Listed below are 17 crystals that contain carbon. Their volume per atom and net spin moment per atom were calculated in VASP with PBEsol.

| crystal | structure | volume per atom (Å³) | net moment per atom (μB) |
|---|---|---|---|
| TaCrC2 | R-3m | 9.8 | 0.40 |
| CrW2CO2 | Amm2 | 10.1 | 0.48 |
| HfCrCN | Cm | 10.2 | 0.00 |
| Mn6GaInC2 | Fm-3m | 11.1 | 0.81 |
| Y2Fe17C3 | R-3m | 11.5 | 1.42 |
| Nb2Cr2C3 | I4/mmm | 10.8 | 0.15 |
| Mn2ReSnC | P4/mmm | 12.4 | 0.53 |
| Fe3C4 | Fd-3m | 9.1 | 0.40 |
| HfNb2CrC4 | R3m | 10.6 | 0.20 |
| Nb2VCN2 | I4mm | 10.1 | 0.00 |
| Zn2Fe3Co3C2 | P4mm | 10.2 | 0.52 |
| ScMnBC | P4mm | 10.7 | 0.31 |
| Ti2Fe4PbC | R-3m | 12.5 | 0.38 |
| ZrCrCN | R3m | 10.4 | 0.54 |
| Fe3GeC2 | P6_3/mmc | 9.6 | 0.30 |
| Fe3Co3Pb2C2 | P-4m2 | 11.3 | 0.25 |
| Cr3CN2 | Immm | 8.3 | 0.71 |

3 crystals contain niobium. Their mean net spin moment per atom is 0.12 μB, that of the others 0.50 μB. No clear link between net spin moment per atom and volume per atom appears here.

The calculations leave open whether every crystal here can be made. Some are known only on paper.